**Calculated effective electron mass, band gap and volume per atom of crystals that contain indium**

Below are 11 crystals that contain indium with their effective electron mass, band gap and volume per atom, as calculated using VASP with r2SCAN.

```
crystal        structure  electron mass (mₑ)  band gap (eV)  volume per atom (Å³)
AlIn5N6             P31m               0.081            0.6                14.612
ScAlGa2In4O12         P1               0.270            2.3                12.119
KInF4              I-4m2               0.722            4.8                16.557
ScAl2GaIn2N6          Cm               0.238            2.0                12.855
ScAlGaIn3N6           Cm               0.201            1.4                13.774
ScInSi2O7             C2               0.549            4.3                11.813
GdInN2              R-3m               0.158            1.5                13.977
Al3In2Sb5           Imm2               0.070            1.0                31.669
Al2GaInSb4         P-42m               0.129            0.6                30.701
AlIn5WO12             P1               0.302            2.9                11.906
GaInP2            Pmn2_1               0.101            1.5                22.837
```

Of all entries, Al3In2Sb5 has the largest volume per atom at 31.669 Å³, while ScInSi2O7 has the smallest at 11.813 Å³. Crystals with a larger effective electron mass mostly have a smaller volume per atom, though not in every case. Compare KInF4 with ScAl2GaIn2N6. The effective electron mass of KInF4 is larger (0.722 mₑ against 0.238 mₑ), yet its volume per atom (16.557 Å³) is larger than that of ScAl2GaIn2N6 (12.855 Å³). The 4 crystals that contain scandium have a mean volume per atom of 12.640 Å³. The others average 20.323 Å³.